Density of states near the Fermi level, maximum atomic spin moment and work function for a set of single layers

With PBE in Quantum ESPRESSO, the density of states near the Fermi level, maximum atomic spin moment and work function were calculated for 6 single layers. The table collects the results.

| crystal | DOS within 0.2 eV of the Fermi level (states/eV per atom) | max. spin moment of an atom (μB) | work function (eV) |
|---|---|---|---|
| NbCrS4 | 0.36 | 0.862 | 5.922 |
| VSnSe2S2 | 0.52 | 1.000 | 5.719 |
| Mn2SeS2 | 0.46 | 3.575 | 5.534 |
| Cr2SeS2 | 0.67 | 2.722 | 5.151 |
| CrMoPb2Te6 | 0.71 | 2.799 | 4.887 |
| CrPTe4 | 0.28 | 2.819 | 4.834 |

The largest work function in the table belongs to NbCrS4, at 5.922 eV, and the smallest to CrPTe4, at 4.834 eV. A larger maximum atomic spin moment usually comes with a smaller work function in this table, with some exceptions. Against this tendency, Mn2SeS2 has a larger maximum atomic spin moment than CrMoPb2Te6 (3.575 μB against 2.799 μB) but a larger work function (5.534 eV against 4.887 eV).